Results for crystals that contain vanadium: mean nearest-neighbour distance and formation energy

Calculations with PBEsol, carried out in Quantum ESPRESSO, provided the mean nearest-neighbour distance and formation energy of the 10 crystals that contain vanadium given in the table.

| crystal | structure | mean nearest-neighbour distance (Å) | formation energy (eV/atom) |
|---|---|---|---|
| VO2 | rutile | 1.9028 | -2.457 |
| Ta5VN6 | P-6 | 2.0615 | -1.325 |
| Ta3V3N4 | P4mm | 2.0747 | -1.091 |
| V6AlSiC4 | P-6m2 | 2.1098 | -0.604 |
| Ta3VN4 | P-6m2 | 2.1662 | -1.335 |
| V3Al3As8 | P-6 | 2.3984 | 0.092 |
| VTl3Se2S2 | Fmm2 | 2.5014 | -0.540 |
| Nb2VNi | Ama2 | 2.5026 | -0.066 |
| Ta3V7Ge6 | P-62m | 2.5051 | -0.425 |
| Zr2TiVSi4 | Pmm2 | 2.5639 | -0.582 |

The formation energy ranges from -2.457 eV/atom for VO2 to 0.092 eV/atom for V3Al3As8. Where the mean nearest-neighbour distance is larger, the formation energy is mostly higher too. This trend is not followed by Zr2TiVSi4 and V3Al3As8. For Zr2TiVSi4, the mean nearest-neighbour distance is 2.5639 Å and the formation energy is -0.582 eV/atom, while for V3Al3As8 they are 2.3984 Å and 0.092 eV/atom. Thus the mean nearest-neighbour distance of Zr2TiVSi4 is larger, but its formation energy is lower.